**Point defects in crystals that contain caesium: calculated gap between filled and empty levels and outward shift of the neighbours**

We report the gap between filled and empty levels and outward shift of the neighbours of 8 point defects in crystals that contain caesium, calculated at the PBEsol level with GPAW.

| crystal | crystal structure | defect | gap between filled and empty levels (eV) | mean outward shift of neighbours (Å) |
|---|---|---|---|---|
| Cs2GeCl6 | Fm-3m | Ge vacancy, cell of 35 atoms | 0.7 | -0.049 |
| CsBr | CsCl type | Cs vacancy, cell of 31 atoms | 0.0 | 0.113 |
| CsCaI2Br | Pmmm | Br-on-I antisite, cell of 30 atoms | 3.6 | -0.109 |
| Cs2Ge2I3Br3 | Cm | Br vacancy (next to 1 Ge), cell of 29 atoms | 0.0 | 0.392 |
| Cs6BrCl5 | Cmmm | Cl vacancy (site 1 of 3), cell of 23 atoms | 0.1 | 0.028 |
| Cs2AgBiF6 | Fm-3m | Ag-on-Cs antisite, cell of 30 atoms | 2.2 | 0.018 |
| Cs2PtI6 | Fm-3m | Pt vacancy, cell of 35 atoms | 0.0 | 0.418 |
| CsGaS2 | C2/c | Ga vacancy, cell of 31 atoms | 0.4 | -0.079 |

A larger gap between filled and empty levels is, for the most part, accompanied by a smaller outward shift of the neighbours. One exception is the Ag-on-Cs antisite in Cs2AgBiF6 relative to the Ga vacancy in CsGaS2. The gap between filled and empty levels is 2.2 eV for the Ag-on-Cs antisite in Cs2AgBiF6 and 0.4 eV for the Ga vacancy in CsGaS2, but the outward shift of the neighbours of the Ag-on-Cs antisite in Cs2AgBiF6, 0.018 Å, is larger than the -0.079 Å of the Ga vacancy in CsGaS2. The outward shift of the neighbours is largest for the Pt vacancy in Cs2PtI6, at 0.418 Å, and smallest for the Br-on-I antisite in CsCaI2Br, at -0.109 Å.